### Outward shift of the neighbours and density of states near the Fermi level for a set of point defects in crystals that contain tellurium

The table lists the outward shift of the neighbours and density of states near the Fermi level of 11 point defects in crystals that contain tellurium, calculated with PBE+D3(BJ) in VASP.

| crystal | crystal structure | defect | mean outward shift of neighbours (Å) | DOS within 0.4 eV of the Fermi level (states/eV per atom) |
|---|---|---|---|---|
| Hf3Ti2Te4Se6 | P3m1 | Hf vacancy (site 3 of 3), cell of 44 atoms | 0.262 | 0.307 |
| HfSnTe3S | Pm | Te vacancy (site 3 of 3), cell of 23 atoms | 0.157 | 0.318 |
| PtTe2 | CdI2 type | Te vacancy, cell of 26 atoms | 0.108 | 0.418 |
| HfTiTe2Se2 | P3m1 | Hf-on-Ti antisite, cell of 24 atoms | 0.071 | 0.325 |
| Zr2TeS3 | P3m1 | Te vacancy, cell of 23 atoms | 0.030 | 0.491 |
| TaWTeSe3 | P3m1 | W vacancy, cell of 23 atoms | 0.017 | 0.803 |
| Pt2TeSe2S | Pm | Se vacancy (site 1 of 2), cell of 23 atoms | −0.034 | 0.360 |
| ZrTeSe | P3m1 | Zr vacancy, cell of 26 atoms | −0.058 | 0.376 |
| ZrTe2 | CdI2 type | Zr vacancy, +1% biaxial strain in the (0001) plane, cell of 26 atoms | −0.108 | 0.355 |
| Sn2TeSeS2 | P3m1 | S-on-Sn antisite (next to 3 Se and 3 Te), −0.75% biaxial strain in the (0001) plane, cell of 24 atoms | −0.121 | 0.239 |
| P4Te3 | R-3m | P-on-Te antisite (site 2 of 2), cell of 28 atoms | −0.200 | 0.268 |

Of all crystals in the table, the W vacancy in TaWTeSe3 has the highest density of states near the Fermi level, at 0.803 states/eV per atom. The S-on-Sn antisite in Sn2TeSeS2 has the lowest, at 0.239 states/eV per atom. No clear relation between the density of states near the Fermi level and the outward shift of the neighbours can be seen in this table.